Listed are 12 crystals of space group P4/nmm together with their volume per atom, maximum atomic spin moment and density. The numbers come from calculations with PBE, run in GPAW. Unlike the other columns, the mean atomic mass comes from the formula alone and needs no calculation.

\begin{tabular}{lrrrr}
\hline
crystal & volume per atom (Å³) & max. spin moment of an atom (μB) & density (g/cm³) & mean atomic mass (u) \\
\hline
NaMnP & 16.70 & 1.471 & 3.610 & 36 \\
CaMnSi & 20.04 & 2.047 & 3.400 & 41 \\
Sr2FeO3F & 14.33 & 3.498 & 4.934 & 43 \\
FeS & 15.52 & 1.377 & 4.702 & 44 \\
VMnP & 12.21 & 1.506 & 6.205 & 46 \\
NaMnAs & 19.94 & 3.429 & 4.243 & 51 \\
NaMnSb & 24.17 & 3.561 & 4.574 & 67 \\
MnAgAs & 17.39 & 3.609 & 7.568 & 79 \\
CeAsS & 21.94 & 0.587 & 6.234 & 82 \\
KMnBi & 31.06 & 3.843 & 5.401 & 101 \\
RbMnBi & 33.80 & 3.879 & 5.721 & 116 \\
CaMnBi2 & 27.39 & 3.582 & 7.774 & 128 \\
\hline
\end{tabular}

By and large, the volume per atom and the mean atomic mass rise together here: where the volume per atom is larger, the mean atomic mass is usually higher too. There are exceptions, NaMnP among them. Its volume per atom (16.70 Å³) is larger than that of VMnP (12.21 Å³), while its mean atomic mass (36 u) is lower than that of VMnP (46 u). The largest volume per atom in the table belongs to RbMnBi, at 33.80 Å³. At the other end, VMnP has the smallest volume per atom, at 12.21 Å³.